Minimum direct gaps in crystals of three elements

For 17 crystals of three elements I give here the minimum direct gaps. The values come from my own calculations with HSEsol, run in VASP 6.6.1. The structures used here had been relaxed beforehand with PBEsol, not with the method of the calculations themselves. Mean atomic masses are taken from the formula of each crystal. They are not calculated results.

| crystal | structure | mean atomic mass (u) | minimum direct gap (eV) |
|---|---|---|---|
| NaLiH2 | P4/mmm | 8.0 | 4.9 |
| MgGeO3 | R-3 | 29.0 | 5.9 |
| MgZnO2 | R3m | 30.4 | 3.3 |
| GaAlN2 | P4/mmm | 31.2 | 3.6 |
| ScGaO3 | R-3 | 32.5 | 6.3 |
| ZrGeO4 | Cmmm | 38.0 | 3.0 |
| Sc2InN3 | I4/mmm | 41.1 | 1.6 |
| SrZrO3 | cubic perovskite | 45.4 | 5.2 |
| CaMgGe | half-Heusler | 45.7 | 1.7 |
| NaMnAs | P4/nmm | 50.9 | 1.8 |
| Na6BiAs | P-6m2 | 52.7 | 0.3 |
| Zn4SeS3 | P-43m | 54.6 | 3.0 |
| Al3SbAs2 | P3m1 | 58.8 | 1.4 |
| GaInP2 | Pmn2_1 | 61.6 | 1.7 |
| CdSnO2 | P4mm | 65.8 | 1.6 |
| BiSbSe3 | Cc | 113.5 | 1.1 |
| Pb5Te4S | I4/mmm | 157.8 | 0.6 |

On the whole, the mean atomic mass is lower where the minimum direct gap is larger. The tendency does not hold for Zn4SeS3 and Sc2InN3: with 3.0 eV the minimum direct gap of Zn4SeS3 is larger than the 1.6 eV of Sc2InN3, while the mean atomic mass of Zn4SeS3, 54.6 u, is higher than that of Sc2InN3, 41.1 u. The minimum direct gap ranges from 0.3 eV for Na6BiAs to 6.3 eV for ScGaO3.